### Films with (100) faces: ionisation energy and minimum direct gap

The table below lists the ionisation energy and minimum direct gap of 13 films with (100) faces, all calculated with PBEsol in GPAW.

| crystal | crystal structure | film | ionisation energy (eV) | minimum direct gap (eV) |
|---|---|---|---|---|
| YSc4N5(100) | C2/m | 9.3 Å | 3.818 | 0.6 |
| Si4GeC(100) | Imm2 | 3.6 Å | 4.383 | 0.2 |
| In3As2P(100) | I-4m2 | 8.5 Å | 4.988 | 0.9 |
| Cd2Hg3Te4Se(100) | Imm2 | 9.1 Å | 5.126 | 0.9 |
| GaInSe2(100) | Pmn2_1 | 7.9 Å | 5.425 | 1.0 |
| ZrHfSe4(100) | I-4m2 | 7.9 Å | 5.446 | 0.7 |
| Ag2S(100) | Cmcm | 4.7 Å | 5.593 | 2.1 |
| LiGaSeS(100) | Pmn2_1 | 9.7 Å | 5.787 | 2.1 |
| TeSe5(100) | C2 | 5.3 Å | 5.812 | 0.8 |
| SnPbOF2(100) | Pmmn | 8.0 Å | 5.910 | 2.6 |
| YAlO3(100) | Pnma | 10.7 Å | 6.341 | 3.6 |
| CsHF2(100) | – | 9 Å, F at the surface | 7.457 | 6.4 |
| CdSO4(100) | Pmn2_1 | 9.8 Å | 7.660 | 3.3 |

By and large, the higher the ionisation energy, the larger the minimum direct gap. The tendency has exceptions, among them TeSe5(100) and GaInSe2(100). Although the ionisation energy of TeSe5(100) is higher, at 5.812 eV against 5.425 eV, its minimum direct gap is smaller: 0.8 eV against 1.0 eV. ZrHfSe4(100) and In3As2P(100) break the pattern too: ZrHfSe4(100) has the higher ionisation energy of the two (5.446 eV against 4.988 eV), yet its minimum direct gap of 0.7 eV is smaller than the 0.9 eV of In3As2P(100). Among the 3 crystals that contain oxygen, the mean minimum direct gap is 3.2 eV. For all the others it is 1.6 eV. Looking at minimum direct gap alone, CsHF2(100) leads with 6.4 eV, and Si4GeC(100) trails with 0.2 eV.